Computed surface energy, work function and density of states near the Fermi level for films with (100) faces

Calculations with PBE in VASP 6.6.1 gave the surface energy, work function and density of states near the Fermi level of 9 films with (100) faces, which are collected in the table below.

<table>
<tr><th>crystal</th><th>crystal structure</th><th>film</th><th>surface energy (J/m²)</th><th>work function (eV)</th><th>DOS within 0.2 eV of the Fermi level (states/eV per atom)</th></tr>
<tr><td>NbNi3(100)</td><td>I4/mmm</td><td>7.3 Å</td><td>2.5</td><td>4.504</td><td>1.05</td></tr>
<tr><td>VNi2(100)</td><td>Immm</td><td>3.8 Å</td><td>2.5</td><td>4.491</td><td>1.57</td></tr>
<tr><td>TaGa3(100)</td><td>I4/mmm</td><td>7.7 Å</td><td>1.4</td><td>4.435</td><td>0.49</td></tr>
<tr><td>TiPtSiGe(100)</td><td>Pmn2_1</td><td>7.2 Å</td><td>1.5</td><td>4.416</td><td>0.77</td></tr>
<tr><td>YPd2Sb2(100)</td><td>P4/nmm</td><td>8.9 Å</td><td>0.6</td><td>4.085</td><td>0.39</td></tr>
<tr><td>WMo(100)</td><td>Cmmm</td><td>11.1 Å</td><td>3.6</td><td>4.010</td><td>0.91</td></tr>
<tr><td>NbMo2(100)</td><td>Fmmm</td><td>8.0 Å</td><td>3.1</td><td>3.951</td><td>1.06</td></tr>
<tr><td>TiMo5(100)</td><td>P2/m</td><td>5.5 Å</td><td>3.1</td><td>3.834</td><td>1.24</td></tr>
<tr><td>Nb2CN(100)</td><td>C2/m</td><td>13.4 Å</td><td>1.3</td><td>3.440</td><td>0.38</td></tr>
</table>

No crystal in the table exceeded NbNi3(100) in work function (4.504 eV), and none fell below Nb2CN(100) (3.440 eV). Across these crystals, the density of states near the Fermi level varied without any evident pattern with respect to the work function. Although their work function was almost identical, 4.504 eV for NbNi3(100) and 4.491 eV for VNi2(100), the two differed clearly in density of states near the Fermi level, with 1.05 states/eV per atom against 1.57 states/eV per atom.